### Mean nearest-neighbour distance and density of crystals that contain iron

Here we look at 11 crystals that contain iron. Their mean nearest-neighbour distance and density were calculated with MACE-MPA-0, using MACE, and are given in the table. Unlike the other columns, the mean atomic mass is taken from the formula and not from the calculations.

```
crystal      structure  mean atomic mass (u)  mean nearest-neighbour distance (Å)  density (g/cm³)
TiFe3O6             R3                 31.14                                 1.97             4.77
FeN        zinc blende                 34.93                                 1.85             5.99
FeP               Pnma                 43.41                                 2.19             6.77
TiFe3N           Pm-3m                 45.88                                 2.04             7.09
MnFe4Co3          Cmmm                 56.89                                 2.46             8.15
FePdB2          Pmn2_1                 45.97                                 1.98             8.26
MnFe         CsCl type                 55.39                                 2.43             8.29
V6FeAu            Pm-3                 69.81                                 2.38             8.62
Fe2CoRh           Cmmm                 68.38                                 2.52             8.94
Fe2Co3Pt3         P4mm                109.22                                 2.56            13.68
FeW3             Fm-3m                151.84                                 2.69            16.79
```

FeW3 comes out with the highest density in the table, 16.79 g/cm³, while TiFe3O6 has the lowest, 4.77 g/cm³. In general, the mean atomic mass and the density go up together, although not in every case. One case that goes against this is MnFe4Co3 compared with FePdB2. With a mean atomic mass of 56.89 u against 45.97 u, MnFe4Co3 has the higher mean atomic mass, but its density of 8.15 g/cm³ is lower than the 8.26 g/cm³ of FePdB2.